### Films with (11-20) faces that contain selenium compared by minimum direct gap and ionisation energy

These 8 films with (11-20) faces that contain selenium are listed with their minimum direct gap and ionisation energy, which we calculated with WC in GPAW. The atoms sit where a prior PBEsol relaxation put them.

```
crystal,crystal structure,film,minimum direct gap (eV),ionisation energy (eV)
Pb2SeS(11-20),R-3m,8.5 Å,1.182,4.67
Ge3TeSeS(11-20),P3m1,5.9 Å,0.626,4.67
MgCdSeS(11-20),P3m1,16.7 Å,1.958,6.19
Hg2SeS(11-20),P3m1,8.5 Å,0.881,5.57
ZnSe(11-20),wurtzite,8.0 Å,2.212,5.87
Y6Sc3Al3Se4O14(11-20),–,"8 Å, Se at the surface",2.539,6.74
MgZnSe2(11-20),R3m,6.1 Å,2.316,5.85
MgCdSe2(11-20),R3m,4.3 Å,2.447,6.09
```

A higher ionisation energy usually comes with a larger minimum direct gap here, with some exceptions. Compare MgCdSeS(11-20) and MgZnSe2(11-20). The ionisation energy of MgCdSeS(11-20) is higher (6.19 eV against 5.85 eV), but its minimum direct gap is smaller (1.958 eV against 2.316 eV). The mean ionisation energy is 5.28 eV for the 4 crystals that contain sulfur and 6.14 eV for all the others.